### Calculated minimum direct gap and ionisation energy for films with (11-20) faces

I calculated the minimum direct gap and ionisation energy of 12 films with (11-20) faces with LDA in CP2K, and the table below lists the results. Before these calculations I relaxed the structures with PBEsol.

\begin{tabular}{lrrrr}
\hline
crystal & crystal structure & film & minimum direct gap (eV) & ionisation energy (eV) \\
\hline
ZrSiC2(11-20) & P3m1 & 6.6 Å & 0.20 & 4.14 \\
GeSn2Te2Se(11-20) & P3m1 & 8.5 Å & 0.71 & 4.85 \\
Al4C3(11-20) & R-3m & 8.3 Å & 1.17 & 4.87 \\
Ga2In2SbAs3(11-20) & R3m & 10.6 Å & 0.59 & 4.88 \\
Al2CS(11-20) & R3m & 6.9 Å & 1.07 & 4.89 \\
Ga3AlAs4(11-20) & R3m & 6.0 Å & 0.46 & 5.15 \\
Zn2HgTe3(11-20) & P3m1 & 8.8 Å & 1.37 & 5.23 \\
ZnHg4Te4Se(11-20) & R3m & 4.5 Å & 1.55 & 5.29 \\
HgSnN2(11-20) & P3m1 & 5.3 Å & 0.48 & 5.63 \\
AlIn2P2N(11-20) & P3m1 & 3.8 Å & 1.85 & 5.81 \\
MgZnSe2(11-20) & R3m & 10.2 Å & 2.01 & 5.95 \\
YScO3(11-20) & R3c & 5.5 Å & 3.34 & 6.32 \\
\hline
\end{tabular}

I see the ionisation energy and the minimum direct gap rising together in most cases: a crystal with a higher ionisation energy usually has a larger minimum direct gap. HgSnN2(11-20) does not fit this: its ionisation energy is higher than that of Al4C3(11-20) (5.63 eV against 4.87 eV), yet its minimum direct gap is smaller (0.48 eV against 1.17 eV). YScO3(11-20) has the highest ionisation energy in the table, 6.32 eV, and ZrSiC2(11-20) the lowest, 4.14 eV.